## Calculated volume per atom and density of crystals that contain sulfur

In this round I calculated volume per atom and density for 12 crystals that contain sulfur using VASP with PBEsol, and I list the values here.

| crystal | volume per atom (Å³) | density (g/cm³) |
|---|---|---|
| Mg4SO3 (Pm-3m) | 11.7 | 3.2 |
| MgZn4S5 (R3m) | 19.9 | 3.7 |
| Mg3Cd3TeS5 (P3m1) | 25.0 | 3.9 |
| Ag2GeS3 (Imm2) | 21.6 | 4.9 |
| NbAg3TeS3 (R3m) | 26.9 | 4.9 |
| Ni3S4 (C2/m) | 13.7 | 5.3 |
| La8SeS7O4 (Pm) | 22.3 | 5.5 |
| Sn3SeS2 (Immm) | 24.6 | 5.6 |
| AlPb2PS6 (Fm-3m) | 19.6 | 5.6 |
| AlAgHg2S4 (I-42m) | 23.0 | 6.0 |
| AgBiS2 (P4/mmm) | 21.4 | 7.4 |
| ThSO (P4/nmm) | 17.3 | 9.0 |

The density ranges from 3.2 g/cm³ for Mg4SO3 to 9.0 g/cm³ for ThSO. I see no clear relation between density and volume per atom in this table. Density is the mean atomic mass divided by the volume per atom. With the mass in u and the volume in Å³, multiplying by 1.6605 gives the density in g/cm³. I split the table: the mean density is 3.6 g/cm³ for the 3 crystals that contain magnesium and 6.0 g/cm³ for the remaining ones.